Gap between filled and empty levels and maximum atomic spin moment calculated for point defects in crystals that contain indium

We calculated the gap between filled and empty levels and maximum atomic spin moment of 7 point defects in crystals that contain indium with HSE06 in VASP. The table gives the values. The crystal structures had been relaxed beforehand with PBE.

| crystal | crystal structure | defect | gap between filled and empty levels (eV) | max. spin moment of an atom (μB) |
|---|---|---|---|---|
| GaIn2N3 | P3m1 | In vacancy (site 3 of 4), cell of 35 atoms | 0.42 | 0.550 |
| GaInCu2O4 | P-3m1 | Cu vacancy, cell of 31 atoms | 0.00 | 0.202 |
| GaInSbAs | P3m1 | As-on-Ga antisite, cell of 36 atoms | 0.00 | 0.001 |
| Al2Ga3InP6 | P3m1 | P vacancy (site 4 of 6), cell of 35 atoms | 0.00 | 0.125 |
| Sc3Al2InN6 | P3m1 | Pb-doped, cell of 36 atoms | 0.92 | 0.221 |
| In3AsP2 | Imm2 | In vacancy (next to 2 As and 2 P), cell of 29 atoms | 0.16 | 0.245 |
| InCuSe2 | P3m1 | Se vacancy (next to 1 Cu and 3 In), cell of 35 atoms | 0.26 | 0.128 |

The 4 crystals that contain gallium had a mean gap between filled and empty levels of 0.10 eV, against 0.45 eV for the remaining crystals. A larger gap between filled and empty levels tended to go with a larger maximum atomic spin moment in this set. Pb-doped Sc3Al2InN6 did not follow this tendency. Its gap between filled and empty levels was larger than that of the In vacancy in GaIn2N3 (0.92 eV against 0.42 eV), yet its maximum atomic spin moment was smaller, at 0.221 μB against 0.550 μB.